The defect formation energy, gap between filled and empty levels, outward shift of the neighbours and maximum shift of a host atom given here for 6 point defects in crystals that contain palladium were calculated, with PBE as the method and Quantum ESPRESSO as the code.

| crystal | crystal structure | defect | defect formation energy (eV) | gap between filled and empty levels (eV) | mean outward shift of neighbours (Å) | max. shift of a host atom (Å) |
|---|---|---|---|---|---|---|
| Cs2HgPdI6 | I4/mmm | Hg-on-Pd antisite, cell of 40 atoms | 0.28 | 0.37 | 0.2 | 0.24 |
| LaPd3Se4 | Pm-3n | Pd-on-Se antisite, cell of 32 atoms | 2.01 | 0.00 | 0.1 | 0.11 |
| YPdSb | half-Heusler | Sb vacancy, cell of 23 atoms | 3.81 | 0.00 | 0.1 | 0.10 |
| Pd2TeSe3 | P2_1 | Se vacancy (site 2 of 3), cell of 23 atoms | 1.51 | 0.32 | -0.1 | 0.67 |
| BaPdF4 | I4/mcm | Pd vacancy, cell of 23 atoms | 1.77 | 0.17 | -0.3 | 2.95 |
| Sr2PdO3 | Immm | O vacancy (next to 2 Pd), cell of 29 atoms | 2.52 | 0.32 | -0.3 | 0.29 |

In most cases, the crystal with the larger gap between filled and empty levels has the lower defect formation energy. Against the tendency, the defect formation energy of the O vacancy in Sr2PdO3 is higher than that of the Pd vacancy in BaPdF4 (2.52 eV against 1.77 eV), even though the O vacancy in Sr2PdO3 has the larger gap between filled and empty levels (0.32 eV against 0.17 eV).